This table presents the minimum direct gaps of 9 crystals that contain cadmium. The values were computed with AM05 using VASP. The crystal structures used in these calculations had previously been relaxed with r2SCAN. The mean atomic mass is not a result of the calculations but follows directly from the chemical formula.

| crystal | mean atomic mass (u) | minimum direct gap (eV) |
|---|---|---|
| MgCd2Se3 (Cmc2_1) | 81.0 | 1.21 |
| CdCl2 (Pnnm) | 61.1 | 2.65 |
| CdCl2 (rutile) | 61.1 | 2.37 |
| CdCl2 (Pbcn) | 61.1 | 2.43 |
| Cd2SnO4 (Pbam) | 58.2 | 0.58 |
| CdSnO3 (R-3) | 55.8 | 1.30 |
| CdRh2O4 (spinel) | 54.6 | 0.75 |
| La2CdSiO6 (R-3) | 51.4 | 4.09 |
| CdP4 (P2_1/c) | 47.3 | 0.61 |

- In these data the mean atomic mass shows no consistent dependence on the minimum direct gap.
- At the upper end of the range of minimum direct gaps stands La2CdSiO6 with 4.09 eV, and at the lower end Cd2SnO4 with 0.58 eV.
- Averaged over the 3 crystals that contain chlorine, the minimum direct gap is 2.48 eV. For the remaining crystals the average is 1.42 eV.